### Computed density and mean nearest-neighbour distance of crystals of space group R3m

The following table collects the calculated density and mean nearest-neighbour distance of 14 crystals of space group R3m. The calculations were carried out in VASP at the LDA level. Unlike the other columns, the mean atomic mass is obtained from the formula and not from calculation.

| crystal | density (g/cm³) | mean nearest-neighbour distance (Å) | mean atomic mass (u) |
|---|---|---|---|
| Zn3AlInO6 | 5.9 | 1.93 | 39.45 |
| PdPtS2 | 9.1 | 2.29 | 91.41 |
| SiGe3Sn | 5.1 | 2.45 | 72.94 |
| SiPbP2 | 4.9 | 2.34 | 74.31 |
| Al3BSb4 | 4.6 | 2.51 | 72.35 |
| PdPtTe2 | 10.6 | 2.59 | 139.18 |
| Fe4CoNiPt2 | 12.6 | 2.37 | 91.40 |
| Hg2SeS | 8.0 | 2.55 | 128.05 |
| PdPtSe2 | 10.2 | 2.42 | 114.86 |
| NbRuCN | 8.8 | 2.05 | 55.00 |
| YInCdO4 | 6.2 | 2.16 | 54.30 |
| HgCdSe2 | 7.0 | 2.62 | 117.74 |
| ZnCd3Te3Se | 6.0 | 2.59 | 108.05 |
| Al3InSb3N | 5.0 | 2.25 | 71.88 |

A higher mean atomic mass goes, as a rule, with a larger mean nearest-neighbour distance. The tendency does not hold for PdPtS2 and Al3BSb4. With a mean atomic mass of 91.41 u, PdPtS2 exceeds Al3BSb4 (72.35 u), but the mean nearest-neighbour distance of PdPtS2, 2.29 Å, is smaller than that of Al3BSb4, 2.51 Å. Of all crystals listed, HgCdSe2 has the largest mean nearest-neighbour distance (2.62 Å) and Zn3AlInO6 the smallest (1.93 Å). For PdPtS2 2.29 Å, PdPtSe2 2.42 Å, PdPtTe2 2.59 Å, in which one element moves down its group, each step brings an increase in mean nearest-neighbour distance.